# Shear modulus, Debye temperature, volume per atom and density of crystals of space group I4/mmm

Here we compare 8 crystals of space group I4/mmm by their shear modulus, Debye temperature, volume per atom and density. All values come from calculations with PBEsol in VASP 6.6.1.

| crystal | shear modulus (GPa) | elastic Debye temperature (K) | volume per atom (Å³) | density (g/cm³) |
|---|---|---|---|---|
| FeN | 85.98 | 577 | 8.08 | 7.2 |
| Zr3TiH8 | 29.64 | 388 | 8.46 | 5.4 |
| FeO | 38.43 | 395 | 9.67 | 6.2 |
| TiNb2CN2 | 167.83 | 727 | 10.37 | 7.3 |
| Na2PtH4 | 13.33 | 243 | 12.78 | 4.5 |
| Ti3Ru2 | 103.62 | 492 | 14.47 | 7.9 |
| CaNi2As2 | 44.67 | 350 | 16.06 | 6.4 |
| Sc2AlIn5 | 33.37 | 267 | 21.18 | 6.8 |

Crystals with a higher shear modulus mostly have a higher density as well. The tendency does not hold for FeO and Sc2AlIn5. Although FeO has a higher shear modulus (38.43 GPa against 33.37 GPa), its density is lower than that of Sc2AlIn5 (6.2 g/cm³ against 6.8 g/cm³).